# Table of formation energy, density and mean nearest-neighbour distance for crystals that contain phosphorus

Calculations with PBE+D3(BJ) in VASP 6.6.1 gave the formation energy, density and mean nearest-neighbour distance of 13 crystals that contain phosphorus. These values are collected in the table. The mean atomic mass comes from the formula alone. No calculation is needed for it.

| crystal | structure | formation energy (eV/atom) | mean atomic mass (u) | density (g/cm³) | mean nearest-neighbour distance (Å) |
|---|---|---|---|---|---|
| Hg2PI | R3m | -0.091 | 140 | 7.305 | 2.61 |
| SnPbP2 | R3m | 0.127 | 97 | 5.279 | 2.56 |
| GePbP2 | R3m | 0.162 | 85 | 5.267 | 2.41 |
| AsP2 | C2/m | 0.074 | 46 | 4.781 | 2.47 |
| VInP2Br2 | P-6m2 | -0.390 | 65 | 4.703 | 2.60 |
| P5Br2 | R-3m | 0.096 | 45 | 3.927 | 2.48 |
| CdPO3 | R3 | -1.455 | 38 | 3.778 | 1.70 |
| InB3P2N2 | P2_1/m | 0.038 | 30 | 3.657 | 1.72 |
| ScAgP2S6 | P-31c | -0.760 | 41 | 3.296 | 2.16 |
| B5SbP6 | Amm2 | 0.439 | 30 | 3.088 | 1.90 |
| Al2PN | Amm2 | -0.465 | 25 | 2.889 | 1.96 |
| GaB5P3N3 | Amm2 | -0.046 | 22 | 2.753 | 1.62 |
| AlB5P3N3 | Amm2 | -0.173 | 18 | 2.535 | 1.62 |

- Crystals with a larger mean nearest-neighbour distance mostly have a higher mean atomic mass as well.
- Al2PN and CdPO3 break the tendency. With 1.96 Å, the mean nearest-neighbour distance of Al2PN is larger than the 1.70 Å of CdPO3. Its mean atomic mass, 25 u, is lower than the 38 u of CdPO3.
- Compare Hg2PI and VInP2Br2. Their mean nearest-neighbour distance is close, at 2.61 Å and 2.60 Å. Their mean atomic mass is far apart, at 140 u and 65 u.